# Lattice parameter c and lattice parameter b of crystals of space group Pmn2_1 that contain platinum

The table gives calculated lattice parameter c and lattice parameter b for 12 crystals of space group Pmn2_1 that contain platinum. The calculations were done in Quantum ESPRESSO at the PBE level.

| crystal | c (Å) | b (Å) |
|---|---|---|
| Al2NiPt | 5.20 | 5.2116 |
| HfPtSi2 | 5.29 | 5.7741 |
| ZrPtSi2 | 5.35 | 5.8208 |
| ZrPtSiGe | 5.56 | 6.1771 |
| ZrPtGe2 | 5.62 | 6.2864 |
| NiPtSi2 | 5.83 | 5.3978 |
| PdPtSi2 | 6.05 | 5.6204 |
| NiPtGe2 | 6.05 | 5.5831 |
| PdPtSiGe | 6.15 | 5.7402 |
| PdPtGe2 | 6.23 | 5.8127 |
| NiPt2Ge | 6.46 | 5.3919 |
| Ti2PdPtSi2 | 7.41 | 6.3605 |

Ti2PdPtSi2 comes out with the largest lattice parameter c in the table, 7.41 Å, while Al2NiPt has the smallest, 5.20 Å. In this table we could not see any clear relation between the lattice parameter b and the lattice parameter c.